The table lists mean nearest-neighbour distance, bulk modulus, shear modulus and density for 16 crystals that contain magnesium, calculated with PBE in SIESTA.

| crystal | mean nearest-neighbour distance (Å) | bulk modulus (GPa) | shear modulus (GPa) | density (g/cm³) |
|---|---|---|---|---|
| Mg4TeSe3 (P-43m) | 2.654 | 41.7 | 14.90 | 3.3 |
| Li2MgBi (P4/mmm) | 3.119 | 31.9 | 25.51 | 4.8 |
| LuMgZn2 (Heusler) | 2.895 | 79.6 | 48.64 | 7.3 |
| MgHgS2 (P-4m2) | 2.501 | 54.1 | 14.50 | 4.9 |
| Mg3P2 (P-3m1) | 2.611 | 60.0 | 28.37 | 2.2 |
| Mg2AsH (P4/mmm) | 2.314 | 58.2 | 38.96 | 3.1 |
| MgSe (rock salt) | 2.778 | 62.3 | 43.84 | 4.0 |
| MgAu3 (Cu3Au type) | 2.939 | 111.4 | 26.41 | 14.2 |
| Mg3ZnO4 (Pm-3m) | 2.147 | 162.3 | 114.71 | 4.2 |
| Mg3ZnO4 (C2/m) | 2.136 | 149.7 | 107.18 | 4.3 |
| Mg3ZnO4 (R-3m) | 2.139 | 156.4 | 108.53 | 4.2 |
| LuMgHg2 (Heusler) | 3.016 | 95.8 | 37.28 | 11.8 |
| MgZnRh4O8 (F-43m) | 2.046 | 171.2 | 50.77 | 6.5 |
| MgO (Pm-3n) | 2.006 | 84.4 | 31.26 | 2.2 |
| MgZnSe2 (R3m) | 2.515 | 53.5 | 17.78 | 4.1 |
| MgZnO2 (Cm) | 1.997 | 123.2 | 41.08 | 4.1 |

The shear modulus ranges from 14.50 GPa for MgHgS2 to 114.71 GPa for Mg3ZnO4 (Pm-3m). Where the shear modulus is higher, the bulk modulus is usually higher too. Counterexample: Mg2AsH, shear modulus 38.96 GPa, bulk modulus 58.2 GPa, against MgAu3, shear modulus 26.41 GPa, bulk modulus 111.4 GPa. The shear modulus is higher for Mg2AsH, the bulk modulus lower. 6 entries contain oxygen. Their shear modulus averages 75.59 GPa, compared with 29.62 GPa for the others.